Calculated formation energy, density of states near the Fermi level and volume per atom of crystals that contain iridium

Calculated formation energy, density of states near the Fermi level and volume per atom are given for 11 crystals that contain iridium, using LDA as implemented in VASP.

```
crystal	structure	formation energy (eV/atom)	DOS within 0.2 eV of the Fermi level (states/eV per atom)	volume per atom (Å³)
Al2RhIr	P4/mmm	-1.04	0.27	13.04
MgIrAs2	R3m	0.05	0.51	22.73
PdIrRu2Si2	P-6m2	-0.31	0.90	13.16
Al3Ga3Au2Ir2	Pm	-0.52	0.21	16.10
NiIr2Si6	P-3m1	-0.52	0.24	14.41
NiAgIr2	P4/mmm	0.40	1.38	13.57
NbAgIrMo	Pmm2	0.00	0.76	15.29
Ni2PtIrSi2	P3m1	-0.53	0.37	12.73
NiPt2IrSi4	Pm	-0.71	0.25	13.83
SrIrGe3	I4mm	-0.61	0.33	19.63
NiIr	R-3m	0.03	1.49	12.26
```

With 1.49 states/eV per atom, the density of states near the Fermi level of NiIr is the highest in the set. At the other end, Al3Ga3Au2Ir2 has 0.21 states/eV per atom. A higher formation energy mostly goes with a higher density of states near the Fermi level, though not in every case. This does not hold for Al3Ga3Au2Ir2 and Al2RhIr: Al3Ga3Au2Ir2 has the higher formation energy (-0.52 eV/atom against -1.04 eV/atom), but its density of states near the Fermi level is lower (0.21 states/eV per atom against 0.27 states/eV per atom). An additional deviation involves NiIr2Si6 and SrIrGe3. Despite a higher formation energy of -0.52 eV/atom against -0.61 eV/atom for SrIrGe3, NiIr2Si6 has a density of states near the Fermi level of 0.24 states/eV per atom, which is lower than the value of 0.33 states/eV per atom for SrIrGe3.

In general, LDA gives volumes slightly below measured values and densities slightly above them.